Density of states near the Fermi level and mean nearest-neighbour distance for a set of sheets that contain indium

For 7 sheets that contain indium, the density of states near the Fermi level and mean nearest-neighbour distance were calculated with PBE+D3(BJ) using GPAW. The values are given below.

| crystal | form | DOS within 0.2 eV of the Fermi level (states/eV per atom) | mean nearest-neighbour distance (Å) |
|---|---|---|---|
| YInCl2 | turned 180°, Cl over In | 0.994 | 2.74 |
| GaIn2Te4 | single layer | 0.512 | 2.77 |
| GaIn2Se4 | single layer | 0.440 | 2.58 |
| In2Te3 | turned 180°, Te over Te | 0.429 | 2.92 |
| GaIn2S4 | single layer | 0.415 | 2.46 |
| In2BiSb | single layer | 0.236 | 2.98 |
| InPN2 | parallel, N over N | 0.214 | 1.81 |

No consistent tendency linking mean nearest-neighbour distance to density of states near the Fermi level can be made out from these data. Although the mean nearest-neighbour distance is nearly equal for YInCl2 (2.74 Å) and GaIn2Te4 (2.77 Å), their density of states near the Fermi level differs clearly: 0.994 states/eV per atom against 0.512 states/eV per atom.